**Results for crystals of two elements: minimum direct gaps**

Calculated minimum direct gaps for 8 crystals of two elements are tabulated here. Method: PBEsol0, program: VASP. Geometries come from an earlier relaxation with LDA. Mean atomic mass comes from the formula alone, not from the calculations.

```
crystal     structure  mean atomic mass (u)  minimum direct gap (eV)
K2Te     antifluorite                    69                     3.83
GaAs         wurtzite                    72                     2.15
InAs         wurtzite                    95                     1.17
AlAs         wurtzite                    51                     3.26
K2O      antifluorite                    31                     4.83
SiS2            I-42d                    31                     4.47
PbTe         P6_3/mmc                   167                     2.09
MgTe         wurtzite                    76                     3.99
```

The minimum direct gap is largest for K2O and smallest for InAs, at 4.83 eV and 1.17 eV. As a rule, though not without exceptions, a crystal with a higher mean atomic mass has a smaller minimum direct gap. The comparison between MgTe and AlAs breaks the pattern. The mean atomic mass is 76 u for MgTe and 51 u for AlAs, but the minimum direct gap of MgTe, 3.99 eV, is larger than the 3.26 eV found for AlAs. The 3 crystals that contain arsenic have a mean minimum direct gap of 2.19 eV. The others average 3.84 eV. Replacing one element by the next one down its group lowers the minimum direct gap at every step: AlAs 3.26 eV, GaAs 2.15 eV, InAs 1.17 eV.